# Overview of the calculated electron affinity, mean nearest-neighbour distance and band gap of films that contain selenium

The electron affinity, mean nearest-neighbour distance and band gap reported here for 10 films that contain selenium are calculated values. They were obtained with CP2K, using PBE.

```
crystal,crystal structure,film,electron affinity (eV),mean nearest-neighbour distance (Å),band gap (eV)
Ca3Se2S(11-20),P-6m2,6.1 Å,2.6,2.775,1.8
ZrSe2(100),Pca2_1,13.3 Å,3.3,2.611,0.9
SnPbSe2(11-20),R-3m,4.3 Å,3.4,2.814,1.3
Pb3Se2S(001),Immm,13.0 Å,3.7,2.868,1.0
PbSe(001),rock salt,15.4 Å,3.9,2.990,0.7
SnPbSeS(11-20),R3m,6.4 Å,4.0,2.675,0.5
Ga2Se3(010),Cc,6.0 Å,4.1,2.385,1.4
InCuSe2(110),I-42d,4.2 Å,4.1,2.479,1.2
HgSe(10-10),P3_221,8.7 Å,4.4,2.540,1.1
Hf3Se2O4(001),–,"8 Å, Se at the surface",4.8,2.150,1.0
```

The electron affinity is largest for Hf3Se2O4(001) (4.8 eV) and smallest for Ca3Se2S(11-20) (2.6 eV). In general, a larger electron affinity is accompanied by a smaller mean nearest-neighbour distance. This trend is not followed by PbSe(001) and Ca3Se2S(11-20). For PbSe(001), the electron affinity is 3.9 eV and the mean nearest-neighbour distance is 2.990 Å, while for Ca3Se2S(11-20) they are 2.6 eV and 2.775 Å. Thus the electron affinity of PbSe(001) is larger, but its mean nearest-neighbour distance is larger. Another deviation is observed for Pb3Se2S(001) and ZrSe2(100). The larger electron affinity is obtained for Pb3Se2S(001) (3.7 eV, against 3.3 eV for ZrSe2(100)), but the mean nearest-neighbour distance of Pb3Se2S(001), 2.868 Å, is larger than the value of 2.611 Å obtained for ZrSe2(100). When the crystals are divided according to whether they contain sulfur, the mean electron affinity is 3.4 eV for the 3 that do and 4.0 eV for those that do not.